This table holds calculated values of density and volume per atom for 10 crystals that contain silicon. The calculations used PET-OMAD-S and were run in UPET.

| crystal | structure | density (g/cm³) | volume per atom (Å³) |
|---|---|---|---|
| TaSi | Pnma | 11.537 | 15.04 |
| W3MoSi7Ge | I4mm | 9.368 | 13.54 |
| TaSi2 | P6_422 | 9.171 | 14.31 |
| NbPdSi | Pnma | 8.513 | 14.79 |
| SiSn | CsCl type | 5.952 | 20.48 |
| ZrTi2MoSi4 | Pm | 5.486 | 14.95 |
| NbSi3C4 | P3m1 | 4.153 | 11.26 |
| Sc3Si6N11 | P4bm | 3.353 | 11.33 |
| Si3Ge | R3 | 3.163 | 20.59 |
| Si3C | Cm | 2.764 | 14.46 |

The density spans from 2.764 g/cm³ for Si3C to 11.537 g/cm³ for TaSi. In these data, the density does not follow the volume per atom in any clear way.

Mean atomic mass in u, divided by volume per atom in Å³ and multiplied by 1.6605, gives the density in g/cm³. With volumes per atom of 14.31 Å³ and 14.46 Å³, TaSi2 and Si3C are close in volume per atom. Their densities differ clearly, at 9.171 g/cm³ and 2.764 g/cm³.